**The maximum gap near the Fermi level, maximum shift of a host atom and outward shift of the neighbours of point defects in crystals that contain gallium**

For 14 point defects in crystals that contain gallium, the maximum gap near the Fermi level, maximum shift of a host atom and outward shift of the neighbours were calculated with r2SCAN, using the unnamed code, and are collected in the table below.

```
crystal      crystal structure                                                     defect  max. gap near the Fermi level (eV)  max. shift of a host atom (Å)  mean outward shift of neighbours (Å)
Al4Ga2Sb5As               P3m1          Ga-on-Al antisite (site 3 of 4), cell of 36 atoms                                0.39                            0.0                                   0.0
Sr6GaN5               P6_3/mcm                               Sr vacancy, cell of 23 atoms                                0.54                            0.4                                   0.2
GaInCu2O4                P-3m1                        Ga-on-Cu antisite, cell of 32 atoms                                0.55                            0.1                                   0.0
Ga3In2P3S3                Pmm2                  S vacancy (2-fold site), cell of 32 atoms                                1.15                            0.4                                  −0.4
Al3Ga2InN6                  Pm           N-on-Al antisite (site 3 of 3), cell of 24 atoms                                1.16                            0.3                                   0.1
GaIn5Se6                     –          In vacancy (site 4 of 5), sheet, cell of 35 atoms                                1.56                            1.0                                  −0.6
GaInS2                       –                        In vacancy, sheet, cell of 35 atoms                                1.77                            1.8                                  −0.4
InGaZnO4                  Imma  O vacancy (next to 2 Ga, 1 In and 1 Zn), cell of 27 atoms                                1.81                            0.7                                  −0.1
Ga2CdSe4                   I-4          Cd-on-Ga antisite (site 2 of 2), cell of 35 atoms                                1.90                            0.2                                   0.2
Ga3AlN4                   C2/m                               Al vacancy, cell of 31 atoms                                2.36                            0.2                                   0.2
AlGa2InO6                   Cm        O vacancy (next to 2 Ga and 1 In), cell of 29 atoms                                2.37                            0.5                                  −0.1
Al2Ga2SnO8                C2/m                               Ga vacancy, cell of 38 atoms                                2.51                            0.3                                   0.2
AlGa3O6                     R3                               Al vacancy, cell of 39 atoms                                3.39                            0.3                                   0.2
Al2Ga2GeO8                C2/m        O vacancy (next to 1 Al and 2 Ga), cell of 38 atoms                                3.95                            0.2                                  −0.1
```

The outward shift of the neighbours does not rise or fall with the maximum gap near the Fermi level in any consistent manner here. The S vacancy in Ga3In2P3S3 and the N-on-Al antisite in Al3Ga2InN6 have nearly the same maximum gap near the Fermi level (1.15 eV and 1.16 eV), but clearly different values of outward shift of the neighbours: −0.4 Å and 0.1 Å. The maximum gap near the Fermi level ranges from 0.39 eV for the Ga-on-Al antisite in Al4Ga2Sb5As to 3.95 eV for the O vacancy in Al2Ga2GeO8.